For 17 films that contain lithium, the table reports the density of states near the Fermi level and work function as calculated with PBEsol in GPAW. The calculations use crystal structures relaxed beforehand with another method, PBE.

| crystal | crystal structure | film | DOS within 0.2 eV of the Fermi level (states/eV per atom) | work function (eV) |
|---|---|---|---|---|
| LiC6(10-10) | P6/mmm | 7.5 Å | 0.303 | 5.540 |
| LiO2(001) | Pnnm | 6.6 Å | 0.775 | 4.832 |
| LiCdNi2P2(100) | – | 8 Å, Cd at the surface | 0.648 | 4.627 |
| Li2GaPTe(110) | P4/mmm | 7.7 Å | 0.365 | 4.564 |
| LiCdFe2As2(100) | – | 8 Å, Cd at the surface | 0.693 | 4.465 |
| LiNiP(100) | – | 8 Å, Li at the surface | 0.581 | 4.420 |
| Li5Ga6Ru5Ge4(110) | – | 11 Å, Ge at the surface | 0.544 | 4.331 |
| LiGa2Ru(110) | – | 11 Å, Ga at the surface | 0.462 | 4.298 |
| Li5Ga6Ru5Si4(110) | – | 11 Å, Si at the surface | 0.432 | 4.215 |
| Li3Be5In2As5(100) | – | 9 Å, In at the surface | 0.174 | 4.210 |
| LiFeAs(100) | – | 8 Å, Li at the surface | 0.689 | 4.175 |
| LiAl(110) | – | 11 Å, Li at the surface | 0.236 | 4.018 |
| LiMg2Ag(110) | Heusler | 7.1 Å | 0.519 | 3.819 |
| Li2PtSb(110) | F-43m | 4.5 Å | 0.410 | 3.651 |
| Li2Mg2Sc(110) | – | 9 Å, Sc at the surface | 0.991 | 3.335 |
| Li3Mg2(110) | – | 9 Å, Li at the surface | 0.524 | 3.188 |
| LiCd(111) | Fd-3m | 11.6 Å | 0.405 | 3.098 |

No crystal here exceeds Li2Mg2Sc(110) in density of states near the Fermi level (0.991 states/eV per atom), and none falls below Li3Be5In2As5(100) (0.174 states/eV per atom). Knowing the work function of a crystal here says little about its density of states near the Fermi level. A similar work function does not mean a similar density of states near the Fermi level: Li3Be5In2As5(100) has 4.210 eV and 0.174 states/eV per atom, LiFeAs(100) has 4.175 eV and 0.689 states/eV per atom.